The table lists the effective electron mass and c-axis thermal expansion coefficient at 300 K of 8 crystals that contain yttrium, calculated with PBEsol in Quantum ESPRESSO.

| crystal | structure | electron mass (mₑ) | c-axis thermal expansion coefficient at 300 K (×10⁻⁶/K) |
|---|---|---|---|
| YScAlN3 | P3m1 | 0.32 | 9 |
| YScGaN3 | P3m1 | 0.35 | 11 |
| CsYTe2 | R-3m | 0.42 | 20 |
| RbYTe2 | R-3m | 0.45 | 23 |
| KYSe2 | R-3m | 0.51 | 23 |
| RbYS2 | R-3m | 0.53 | 19 |
| Y2AsPO8 | I-4m2 | 0.66 | 5 |
| Y2O3 | P-3m1 | 0.78 | 14 |

The effective electron mass and the c-axis thermal expansion coefficient at 300 K do not appear to be related in any consistent way here. The largest effective electron mass here belongs to Y2O3 (0.78 mₑ), and the smallest to YScAlN3 (0.32 mₑ).